Calculated outward shift of the neighbours and density of states near the Fermi level for tantalum vacancies in crystals that contain sulfur

For 8 tantalum vacancies in crystals that contain sulfur, the table gives the outward shift of the neighbours and density of states near the Fermi level as calculated with PBE+D3(BJ). The calculations were run in the unnamed plane-wave code.

| crystal | crystal structure | defect | mean outward shift of neighbours (Å) | DOS within 0.4 eV of the Fermi level (states/eV per atom) |
|---|---|---|---|---|
| Ta2PdSe3S3 | Cm | Ta vacancy (next to 4 S and 3 Se), cell of 26 atoms | -0.12 | 0.2 |
| TaWS4 | P-3m1 | Ta vacancy, cell of 47 atoms | 0.02 | 0.3 |
| TaMoSeS3 | P3m1 | Ta vacancy, cell of 23 atoms | 0.03 | 0.2 |
| TaWSe3S | P3m1 | Ta vacancy, cell of 23 atoms | 0.03 | 0.3 |
| TaMoS4 | P-6m2 | Ta vacancy, +1% biaxial strain in the (0001) plane, cell of 23 atoms | 0.03 | 0.3 |
| TaMoSe2S2 | P-6m2 | Ta vacancy, cell of 23 atoms | 0.04 | 0.4 |
| TaMoTeS3 | P3m1 | Ta vacancy, cell of 23 atoms | 0.05 | 0.4 |
| Ta2WMoS8 | Cm | Ta vacancy (site 1 of 2), cell of 23 atoms | 0.08 | 0.4 |

There is a general tendency for the density of states near the Fermi level and the outward shift of the neighbours to rise together, though not in every case. The Ta vacancy in TaWS4 and the Ta vacancy in TaMoSeS3 go against this. The density of states near the Fermi level of the Ta vacancy in TaWS4 is higher (0.3 states/eV per atom against 0.2 states/eV per atom), but its outward shift of the neighbours is smaller than that of the Ta vacancy in TaMoSeS3 (0.02 Å against 0.03 Å). Taking the 5 crystals that contain molybdenum on their own, their outward shift of the neighbours averages 0.05 Å, against -0.02 Å for the rest.